For 11 crystals that contain germanium, I calculated the longitudinal speed of sound and volume per atom with SevenNet-l3i5, using SevenNet. The values are collected below.

```
crystal	structure	longitudinal speed of sound (km/s)	volume per atom (Å³)
GeC3O8	C2	6.966	9.4
Ti4Ni4Si3Ge	Pm	6.455	13.4
Ta4Si7Ge	Imm2	6.160	14.7
LaTaGe2O8	I-4m2	6.158	13.0
W4Si7Ge	Imm2	5.900	13.9
Fe2SiGe3	I4mm	5.248	14.0
Hf3Co3Si2Ge	P-6	4.924	14.7
Ge2SnS3	P-3m1	4.616	21.8
Na4SiGeS5O	Cm	4.327	23.4
PdPtSiGe	Pm	4.151	16.1
Ge3Pb	P-4m2	3.310	28.3
```

The longitudinal speed of sound ranges from 3.310 km/s for Ge3Pb to 6.966 km/s for GeC3O8. On the whole, the longitudinal speed of sound runs against the volume per atom: where the volume per atom is larger, the longitudinal speed of sound is usually lower. An exception is Ta4Si7Ge: its volume per atom (14.7 Å³) is larger than that of W4Si7Ge (13.9 Å³), yet its longitudinal speed of sound (6.160 km/s) is higher than that of W4Si7Ge (5.900 km/s).